Below, the mean nearest-neighbour distance, band gap, effective electron mass and effective hole mass are listed for 13 crystals of space group I-4. These values were obtained from calculations with LDA in SIESTA 5.4.2.

| crystal | mean nearest-neighbour distance (Å) | band gap (eV) | electron mass (mₑ) | hole mass (mₑ) |
|---|---|---|---|---|
| ZnIn2Te4 | 2.67 | 0.827 | 0.08 | 0.2 |
| LiGeBS4 | 2.04 | 2.276 | 0.75 | 1.2 |
| CuAu2PS4 | 2.21 | 0.507 | 0.12 | 0.7 |
| CaZrTiPbO6 | 2.07 | 2.562 | 0.97 | 1.2 |
| ZrHfTiGeO8 | 1.87 | 3.143 | 2.09 | 1.9 |
| ZrHfSn2O8 | 2.02 | 3.019 | 0.43 | 1.8 |
| Al2CdTe4 | 2.65 | 1.671 | 0.29 | 0.3 |
| Zn4SiGeO8 | 1.77 | 2.593 | 0.30 | 3.6 |
| Al2CuAgS4 | 2.29 | 1.954 | 0.20 | 0.7 |
| BaW2PbO8 | 1.93 | 3.443 | 1.15 | 2.6 |
| ZnAlCdAgS4 | 2.32 | 1.670 | 0.17 | 0.5 |
| In2CdTe4 | 2.80 | 0.698 | 0.07 | 0.1 |
| Cd5Te4Se | 2.71 | 0.634 | 0.05 | 0.1 |

The mean nearest-neighbour distance and the effective hole mass broadly run in opposite directions: the crystals with a larger mean nearest-neighbour distance mostly have a smaller effective hole mass. This does not hold for BaW2PbO8 and ZrHfTiGeO8. The mean nearest-neighbour distance of BaW2PbO8 is larger (1.93 Å against 1.87 Å), but its effective hole mass is larger, at 2.6 mₑ against 1.9 mₑ. Of all crystals listed, In2CdTe4 has the largest mean nearest-neighbour distance, at 2.80 Å, and Zn4SiGeO8 the smallest, at 1.77 Å.